# Table of change in volume per atom and maximum gap near the Fermi level for point defects in crystals that contain silicon

Below are the change in volume per atom and maximum gap near the Fermi level of 16 point defects in crystals that contain silicon. All values come from PBEsol calculations run in VASP.

| crystal | crystal structure | defect | change in volume (%) | max. gap near the Fermi level (eV) |
|---|---|---|---|---|
| Zn2SiGeN4 | Pc | 12.5% Al | 0.81 | 2.6 |
| SiC | zinc blende | 3.7% N | −0.53 | 1.2 |
| La2Si3N4O3 | P-42_1m | 16.7% B | −2.56 | 2.5 |
| Si | diamond | Ga-doped, cell of 54 atoms | 0.22 | 0.4 |
| Mg2HfSiO6 | R3 | Ga-doped, cell of 40 atoms | −1.01 | 4.7 |
| Si5GeN8 | I-4 | 12.5% C | 2.20 | 2.4 |
| SnSiO4 | P-42_1m | Ti-doped, cell of 24 atoms | −2.02 | 1.7 |
| Si2GeSnO8 | Pm | Sb-doped, cell of 48 atoms | 0.94 | 1.7 |
| Si7Sn | I-42m | P-doped, cell of 32 atoms | −0.72 | 0.2 |
| Si13Ge | Cm | 3.85% P | −0.97 | 0.3 |
| Si4GeC5 | P3m1 | Al-doped, cell of 40 atoms | 0.03 | 1.1 |
| SiO2 | C2 | As-doped, cell of 24 atoms | 0.24 | 2.4 |
| Si2N2O | Cmc2_1 | B-doped, cell of 30 atoms | −2.51 | 4.8 |
| TiSiC2 | P3m1 | 12.5% V, +2% biaxial strain in the (0001) plane | −0.61 | 1.2 |
| YNbSi2O8 | I-4 | P-doped, cell of 24 atoms | 10.84 | 1.4 |
| Y2Si2O7 | C2/m | Bi-doped, cell of 33 atoms | 3.84 | 2.9 |

We see no clear link between the change in volume per atom and the maximum gap near the Fermi level for these crystals. A good pair to compare is La2Si3N4O3 with 16.7% B and B-doped Si2N2O. Their changes in volume per atom are close, at −2.56 % and −2.51 %, while their maximum gaps near the Fermi level are well apart, at 2.5 eV and 4.8 eV.